Below are 16 films that contain platinum with their work function and surface energy. All values are calculated, with PBE in GPAW.

```json
[
  {"crystal": "NiPtTe2(10-10)", "crystal structure": "P-3m1", "film": "7.2 Å", "work function (eV)": 4.54, "surface energy (J/m²)": 0.34},
  {"crystal": "PtTe2(11-20)", "crystal structure": "CdI2 type", "film": "10.1 Å", "work function (eV)": 4.79, "surface energy (J/m²)": 0.65},
  {"crystal": "PtTeS(11-20)", "crystal structure": "P3m1", "film": "5.8 Å", "work function (eV)": 5.20, "surface energy (J/m²)": 0.70},
  {"crystal": "Ca2ZnPt(010)", "crystal structure": "Amm2", "film": "6.3 Å", "work function (eV)": 3.31, "surface energy (J/m²)": 0.74},
  {"crystal": "PtTeSe(11-20)", "crystal structure": "P3m1", "film": "7.9 Å", "work function (eV)": 4.93, "surface energy (J/m²)": 0.77},
  {"crystal": "SrIn2Pt(001)", "crystal structure": "Cmcm", "film": "8.0 Å", "work function (eV)": 3.66, "surface energy (J/m²)": 0.82},
  {"crystal": "TiPtSi2(100)", "crystal structure": "Pmn2_1", "film": "4.0 Å", "work function (eV)": 4.56, "surface energy (J/m²)": 1.11},
  {"crystal": "SrPtSi(001)", "crystal structure": "P2_13", "film": "9.8 Å", "work function (eV)": 3.33, "surface energy (J/m²)": 1.12},
  {"crystal": "AgPt(10-10)", "crystal structure": "R-3m", "film": "4.9 Å", "work function (eV)": 5.15, "surface energy (J/m²)": 1.33},
  {"crystal": "CoPtSi4(11-20)", "crystal structure": "R-3m", "film": "5.9 Å", "work function (eV)": 4.87, "surface energy (J/m²)": 1.36},
  {"crystal": "PdPt(101)", "crystal structure": "P4/mmm", "film": "11.4 Å", "work function (eV)": 5.42, "surface energy (J/m²)": 1.44},
  {"crystal": "Al3NiPt(11-20)", "crystal structure": "P3m1", "film": "8.3 Å", "work function (eV)": 4.68, "surface energy (J/m²)": 1.49},
  {"crystal": "PtIrSiGe(010)", "crystal structure": "P2_1/m", "film": "5.5 Å", "work function (eV)": 4.70, "surface energy (J/m²)": 1.58},
  {"crystal": "TiPtGe(110)", "crystal structure": "half-Heusler", "film": "8.5 Å", "work function (eV)": 4.22, "surface energy (J/m²)": 1.88},
  {"crystal": "Ni4Pt3(100)", "crystal structure": "C2/m", "film": "16.0 Å", "work function (eV)": 5.20, "surface energy (J/m²)": 2.03},
  {"crystal": "HfPtSi(001)", "crystal structure": "Pnma", "film": "7.6 Å", "work function (eV)": 4.07, "surface energy (J/m²)": 2.27}
]
```

In this table the largest work function belongs to PdPt(101), with 5.42 eV, and the smallest work function to Ca2ZnPt(010), with 3.31 eV. I see no clear relation between the surface energy and the work function in this table. With a surface energy of 1.11 J/m² for TiPtSi2(100) and 1.12 J/m² for SrPtSi(001), the two are close in surface energy. Their work function, however, is 4.56 eV and 3.33 eV.